### Calculated maximum shift of a host atom, outward shift of the neighbours and defect formation energy of tantalum vacancies in crystals that contain phosphorus

Below are 7 tantalum vacancies in crystals that contain phosphorus with their maximum shift of a host atom, outward shift of the neighbours and defect formation energy, as calculated using the unnamed plane-wave code with r2SCAN.

| crystal | crystal structure | defect | max. shift of a host atom (Å) | mean outward shift of neighbours (Å) | defect formation energy (eV) |
|---|---|---|---|---|---|
| Ta2Mo2AsP3 | Cm | Ta vacancy (site 1 of 2), cell of 23 atoms | 0.131 | -0.09 | 2.72 |
| Ta2BP | R-3m | Ta vacancy, cell of 27 atoms | 0.114 | 0.03 | 3.86 |
| Ta4As3P | C2 | Ta vacancy (site 2 of 3), cell of 31 atoms | 0.110 | -0.05 | 3.39 |
| TaNbAsP | Imm2 | Ta vacancy, cell of 35 atoms | 0.091 | -0.01 | 4.02 |
| Ta2WMoP4 | Amm2 | Ta vacancy (site 2 of 2), cell of 23 atoms | 0.091 | -0.07 | 3.48 |
| TaNbP2 | Cm | Ta vacancy (site 1 of 3), cell of 35 atoms | 0.073 | -0.02 | 4.59 |
| Ta2AsP | Imm2 | Ta vacancy (next to 4 As and 2 P), cell of 35 atoms | 0.072 | -0.05 | 3.72 |

The largest outward shift of the neighbours in the table belongs to the Ta vacancy in Ta2BP (0.03 Å), the smallest to the Ta vacancy in Ta2Mo2AsP3 (-0.09 Å). Outward shift of the neighbours and defect formation energy tend to rise together here, with some exceptions. Against the tendency, the Ta vacancy in Ta2BP shows a larger outward shift of the neighbours than the Ta vacancy in TaNbP2 (0.03 Å vs. -0.02 Å), while its defect formation energy is lower (3.86 eV vs. 4.59 eV). For these neutral defects, the energies assume exchange of atoms with the pure elements.